Here we look at 6 films with (10-10) faces. Their band gap, electron affinity and ionisation energy, as listed below, are results of calculations with revPBE, performed in GPAW. The geometry of each crystal was fixed in advance by a relaxation with PBE.

| crystal | crystal structure | film | band gap (eV) | electron affinity (eV) | ionisation energy (eV) |
|---|---|---|---|---|---|
| CdS(10-10) | wurtzite | 7.3 Å | 1.7 | 4.21 | 5.94 |
| MgCd2Se3(10-10) | P6_3mc | 11.3 Å | 1.5 | 4.24 | 5.78 |
| GaP(10-10) | wurtzite | 6.7 Å | 1.7 | 3.56 | 5.23 |
| BeTe(10-10) | wurtzite | 13.8 Å | 3.1 | 2.08 | 5.19 |
| InP(10-10) | wurtzite | 14.6 Å | 0.9 | 4.15 | 5.08 |
| C(10-10) | P6_3/mmc | 4.4 Å, H-capped | 2.5 | 0.99 | 3.50 |

In most cases, a crystal whose electron affinity is larger has a band gap that is smaller. The trend does not hold for CdS(10-10) and InP(10-10). Although the electron affinity of CdS(10-10) is larger (4.21 eV compared with 4.15 eV), its band gap of 1.7 eV is larger than the 0.9 eV of InP(10-10). The band gap ranges from 0.9 eV for InP(10-10) to 3.1 eV for BeTe(10-10).